**Computed values of degree of spin polarisation near the Fermi level and mean nearest-neighbour distance for crystals of three elements**

I used SIESTA 5.4.2 with revPBE to calculate the degree of spin polarisation near the Fermi level and mean nearest-neighbour distance for 12 crystals of three elements. The table gives the values I obtained.

```
crystal,structure,degree of spin polarisation (%),mean nearest-neighbour distance (Å)
TaVO4,Cmmm,99.0,2.0051
TiCo2Mo,Heusler,43.9,2.6135
HfAl2Co3,P6/mmm,46.4,2.4724
InNi6Sn,P4/mmm,44.1,2.6645
Ni4HCl,P2/m,75.3,1.9031
Hf2TiMo,Heusler,27.5,2.9385
TiTaO4,Cmmm,68.3,2.0211
Mn3AlC,Pm-3m,35.6,2.0751
NbVO4,Cmmm,88.8,2.0101
CuSnF6,R-3,100.0,2.0486
VWO4,Cmmm,76.0,1.9767
HfCo3P2,P6/mmm,34.0,2.3669
```

There is a rough trend in the table. The crystals with a higher degree of spin polarisation near the Fermi level usually have a smaller mean nearest-neighbour distance. I noticed at least one case that does not fit. With 100.0 %, the degree of spin polarisation near the Fermi level of CuSnF6 is higher than the 75.3 % of Ni4HCl, but the mean nearest-neighbour distance of CuSnF6 is larger, at 2.0486 Å against 1.9031 Å. At the top of the range for degree of spin polarisation near the Fermi level is CuSnF6 with 100.0 %, and at the bottom is Hf2TiMo with 27.5 %.